Crystals that contain carbon and their computed mean nearest-neighbour distance and density of states near the Fermi level

We computed mean nearest-neighbour distance and density of states near the Fermi level with PBEsol in GPAW for 12 crystals that contain carbon, and the table gives the results. The mean atomic mass column is not a result of the calculations but follows from the formula.

<table>
<tr><th>crystal</th><th>mean nearest-neighbour distance (Å)</th><th>mean atomic mass (u)</th><th>DOS within 0.2 eV of the Fermi level (states/eV per atom)</th></tr>
<tr><td>RbB3C5 (Amm2)</td><td>1.64</td><td>19.77</td><td>0.183</td></tr>
<tr><td>VSi3C4 (P3m1)</td><td>1.89</td><td>22.91</td><td>0.286</td></tr>
<tr><td>Si6GeC3 (Cm)</td><td>1.90</td><td>27.72</td><td>0.127</td></tr>
<tr><td>NaInB2C2 (P-3m1)</td><td>2.00</td><td>30.58</td><td>0.245</td></tr>
<tr><td>Ti4ZnGaC2 (P-6m2)</td><td>2.28</td><td>43.82</td><td>0.580</td></tr>
<tr><td>KAgMo2C2 (P-6m2)</td><td>2.29</td><td>60.48</td><td>0.610</td></tr>
<tr><td>Nb6CN2 (P312)</td><td>2.15</td><td>66.38</td><td>0.337</td></tr>
<tr><td>RuWCN (P-6m2)</td><td>2.14</td><td>77.73</td><td>0.649</td></tr>
<tr><td>ZrTa2C3 (I4/mmm)</td><td>2.23</td><td>81.53</td><td>0.299</td></tr>
<tr><td>GeSn4C (Imm2)</td><td>2.48</td><td>93.25</td><td>0.277</td></tr>
<tr><td>Ga2InTl3C3 (P-62m)</td><td>2.40</td><td>100.38</td><td>0.251</td></tr>
<tr><td>HfTaC (R3m)</td><td>2.19</td><td>123.82</td><td>0.606</td></tr>
</table>

As a rule, crystals with a higher mean atomic mass here also have a larger mean nearest-neighbour distance, though not every pair follows it. Look at RuWCN and Ti4ZnGaC2 to see that the rule is not strict: RuWCN has a higher mean atomic mass (77.73 u against 43.82 u), but a smaller mean nearest-neighbour distance (2.14 Å against 2.28 Å). The mean nearest-neighbour distance runs from 1.64 Å for RbB3C5 up to 2.48 Å for GeSn4C.